### Effective electron mass and density of crystals that contain aluminium

Let me start with what is in the table: 17 crystals that contain aluminium and their effective electron mass and density, each value from a Quantum ESPRESSO calculation with PBEsol. Here the calculations say nothing about whether each crystal can be made. Some of them exist only on paper.

| crystal | structure | electron mass (mₑ) | density (g/cm³) |
|---|---|---|---|
| AlIn2AsP2 | Imm2 | 0.08 | 4.5 |
| Ga3AlAs4 | R3m | 0.04 | 4.9 |
| Al2GaInO6 | Cm | 0.30 | 5.1 |
| Y2AlIn3N6 | Cm | 0.10 | 7.0 |
| Al2SbP | R3m | 0.16 | 3.5 |
| AlIn2Si3C3N3 | P31m | 0.28 | 4.9 |
| AlIn2AsP2 | Cm | 0.08 | 4.5 |
| Al3BiO6 | C2 | 0.65 | 4.6 |
| AlBAsN | P3m1 | 0.26 | 4.3 |
| LaYAl2S6 | R32 | 0.80 | 4.0 |
| Al2BAsP2 | P3m1 | 0.34 | 3.1 |
| Al2Ga3InN6 | P3m1 | 0.20 | 5.5 |
| YScAl2O6 | P-3m1 | 0.43 | 4.3 |
| Al3InSbAs3 | Cm | 0.10 | 4.4 |
| AlCu3Rh2O6 | C2/m | 0.86 | 6.5 |
| Sc2AlIn3N6 | Cm | 0.19 | 5.4 |
| AlBP2 | R3m | 0.32 | 2.6 |

Of all the crystals here, Y2AlIn3N6 gives the highest density, 7.0 g/cm³, and AlBP2 the lowest density, 2.6 g/cm³. Sorting these crystals by density tells us nothing clear about their effective electron mass. Averaging the density over the 3 crystals that contain boron gives 3.3 g/cm³. Over the others it gives 4.9 g/cm³.